**Density and volume per atom of crystals that contain nitrogen**

This file holds density and volume per atom for 11 crystals that contain nitrogen. The values come from vdW-DF-cx calculations run in Quantum ESPRESSO 7.5. The mean atomic mass is not a calculated result. It follows from the formula.

| crystal | density (g/cm³) | mean atomic mass (u) | volume per atom (Å³) |
|---|---|---|---|
| La3InN (Pm-3m) | 6.92 | 109.1 | 26.2 |
| ZrHgN2 (R-3m) | 9.95 | 80.0 | 13.3 |
| Hf2Nb2PC2N (I4/mmm) | 9.94 | 76.5 | 12.8 |
| Al4PN3 (Amm2) | 2.94 | 22.6 | 12.8 |
| ZrCdN2 (R-3m) | 7.55 | 57.9 | 12.7 |
| TaWN2 (P3m1) | 13.28 | 98.2 | 12.3 |
| ZnGeN2 (R3m) | 5.96 | 41.5 | 11.6 |
| HfNbCN (P4/mmm) | 10.90 | 74.4 | 11.3 |
| RuWN2 (P3m1) | 11.58 | 78.2 | 11.2 |
| BN (P-6m2) | 2.36 | 12.4 | 8.7 |
| B4PN3 (Amm2) | 3.29 | 14.5 | 7.3 |

The highest density belongs to TaWN2 (13.28 g/cm³). The lowest density belongs to BN (2.36 g/cm³). In most cases, the density is higher where the mean atomic mass is higher. This is a tendency, not a rule. The trend does not hold for La3InN and HfNbCN. Mean atomic mass: 109.1 u for La3InN, 74.4 u for HfNbCN. Density: 6.92 g/cm³ for La3InN, 10.90 g/cm³ for HfNbCN. So La3InN has the higher mean atomic mass, but its density is lower. The atoms of La3InN are heavier than those of HfNbCN. Yet La3InN is the less dense one. The reason is volume. Each atom in La3InN takes up 26.2 Å³, against 11.3 Å³ in HfNbCN.